### Calculated Debye temperature, longitudinal speed of sound and Poisson's ratio of crystals that contain chromium

Listed below are Debye temperature, longitudinal speed of sound and Poisson's ratio for 8 crystals that contain chromium. None of the values is measured, since all come from r2SCAN calculations in VASP.

```
crystal,structure,elastic Debye temperature (K),longitudinal speed of sound (km/s),Poisson's ratio
CrIr,P4/mmm,492.4,6.1,0.261
HfCrC2,P4/mmm,525.0,6.3,0.278
Cr2Ga,I4/mmm,536.4,6.7,0.279
VCr3,Fm-3m,557.9,7.4,0.323
Cr2Al,I4/mmm,623.7,7.7,0.268
TiCr3N4,Pm-3m,904.2,9.5,0.214
CrSi2,I4/mmm,880.0,9.6,0.160
CrB2,P6/mmm,1016.5,9.9,0.188
```

CrB2 shows the highest longitudinal speed of sound in the table, with 9.9 km/s. CrIr lies at the other end, with 6.1 km/s. Where the Debye temperature is higher, the longitudinal speed of sound is usually higher as well. A counterexample is found in TiCr3N4 and CrSi2. With 904.2 K against 880.0 K, TiCr3N4 has the higher Debye temperature. With 9.5 km/s against 9.6 km/s, its longitudinal speed of sound is still lower than that of CrSi2.